Below you will find 8 films with (11-20) faces that contain selenium, together with their electron affinity, minimum direct gap and ionisation energy. These numbers were calculated using VASP 6.6.1 and PBE.

<table>
<tr><th>crystal</th><th>crystal structure</th><th>film</th><th>electron affinity (eV)</th><th>minimum direct gap (eV)</th><th>ionisation energy (eV)</th></tr>
<tr><td>ZnCdTeSe(11-20)</td><td>P3m1</td><td>4.3 Å</td><td>3.41</td><td>2.36</td><td>5.8</td></tr>
<tr><td>MgZnSeS(11-20)</td><td>P3m1</td><td>6.0 Å</td><td>3.42</td><td>2.67</td><td>6.1</td></tr>
<tr><td>Zn3TeSeS(11-20)</td><td>P3m1</td><td>6.1 Å</td><td>3.70</td><td>1.91</td><td>5.6</td></tr>
<tr><td>MgCd2SeS2(11-20)</td><td>P3m1</td><td>4.2 Å</td><td>3.75</td><td>2.41</td><td>6.2</td></tr>
<tr><td>MgZnSe2(11-20)</td><td>R3m</td><td>16.6 Å</td><td>3.99</td><td>1.93</td><td>5.9</td></tr>
<tr><td>Sn5Se3S2(11-20)</td><td>R-3m</td><td>6.3 Å</td><td>4.07</td><td>0.44</td><td>4.5</td></tr>
<tr><td>Li2Ga2TeSe3(11-20)</td><td>–</td><td>8 Å, Te at the surface</td><td>4.41</td><td>1.24</td><td>5.7</td></tr>
<tr><td>HgSe(11-20)</td><td>wurtzite</td><td>6.6 Å</td><td>4.58</td><td>1.02</td><td>5.6</td></tr>
</table>

The ionisation energy and the minimum direct gap tend to rise together in this table, although not without exception. Not every pair follows this. The minimum direct gap of MgCd2SeS2(11-20) (2.41 eV) is smaller than that of MgZnSeS(11-20) (2.67 eV), even though MgCd2SeS2(11-20) has a higher ionisation energy, 6.2 eV against 6.1 eV. If we pick out the 3 crystals that contain magnesium, their average ionisation energy is 6.1 eV. For the others, it is 5.4 eV.